### Ionisation energy and electron affinity for a set of films with (110) faces

This section reports ionisation energy and electron affinity of 8 films with (110) faces, computed with rev-vdW-DF2 in CP2K. The crystal structures had been relaxed with PBE before these calculations.

| crystal | crystal structure | film | ionisation energy (eV) | electron affinity (eV) |
|---|---|---|---|---|
| Si2Sn(110) | Imma | 3.9 Å, H-capped | 5.724 | 2.669 |
| AgGaS2(110) | I-42d | 8.2 Å | 6.146 | 4.620 |
| SiSnC2(110) | I-42d | 6.7 Å | 5.266 | 4.781 |
| GaCuSe2(110) | I-42d | 4.0 Å | 5.582 | 3.825 |
| GaSb(110) | zinc blende | 13.2 Å | 4.580 | 4.250 |
| ReMoTe2S2(110) | Imm2 | 10.2 Å | 4.729 | 4.533 |
| TaAgS3(110) | Cmcm | 9.9 Å | 5.693 | 5.456 |
| TiPtSi(110) | half-Heusler | 8.3 Å | 4.340 | 4.234 |

At the upper end of the ionisation energy range is AgGaS2(110) with 6.146 eV. At the lower end is TiPtSi(110) with 4.340 eV. In these data the ionisation energy is not a useful indicator of the electron affinity. A similar ionisation energy does not imply a similar electron affinity: Si2Sn(110) and TaAgS3(110) have ionisation energies of 5.724 eV and 5.693 eV, but electron affinities of 2.669 eV and 5.456 eV.